## Computed mean nearest-neighbour distance, density of states near the Fermi level and maximum zone-centre phonon frequency without LO shift for crystals of two elements

Below are 11 crystals of two elements. Their mean nearest-neighbour distance, density of states near the Fermi level and maximum zone-centre phonon frequency without LO shift were calculated with WC. The program was SIESTA. Note the difference between the columns. The mean atomic mass follows from the formula, not from the calculations.

| crystal | structure | mean atomic mass (u) | mean nearest-neighbour distance (Å) | DOS within 0.2 eV of the Fermi level (states/eV per atom) | max. phonon at Γ, no LO shift (cm⁻¹) |
|---|---|---|---|---|---|
| ScSe | rock salt | 62 | 2.716 | 0.608 | 239.42 |
| TaSi | rock salt | 105 | 2.556 | 0.577 | 368.25 |
| Nb2S5 | I4/mmm | 49 | 2.324 | 0.455 | 512.08 |
| CuSn4 | Ccce | 108 | 2.778 | 0.434 | 168.24 |
| NbPt | CsCl type | 144 | 2.788 | 1.487 | 46.37 |
| PtSi | P2_13 | 112 | 2.454 | 0.237 | 312.99 |
| GaSn | NiAs type | 94 | 2.911 | 0.420 | 149.00 |
| LaAu | Cmcm | 168 | 3.076 | 0.720 | 132.50 |
| Y4Se3 | R-3m | 85 | 2.840 | 0.580 | 222.94 |
| TaB | rock salt | 96 | 2.284 | 0.183 | 601.64 |
| ScN | rock salt | 29 | 2.237 | 0.029 | 311.71 |

As a rule, a larger mean nearest-neighbour distance goes with a lower maximum zone-centre phonon frequency without LO shift in this table. Compare TaSi with ScN. TaSi has a mean nearest-neighbour distance of 2.556 Å, ScN one of 2.237 Å. Still, TaSi has a higher maximum zone-centre phonon frequency without LO shift, with 368.25 cm⁻¹ against 311.71 cm⁻¹. GaSn and NbPt also depart from the tendency: GaSn has the larger mean nearest-neighbour distance (2.911 Å against 2.788 Å), yet its maximum zone-centre phonon frequency without LO shift is higher (149.00 cm⁻¹ against 46.37 cm⁻¹). The maximum zone-centre phonon frequency without LO shift ranges from 46.37 cm⁻¹ for NbPt to 601.64 cm⁻¹ for TaB.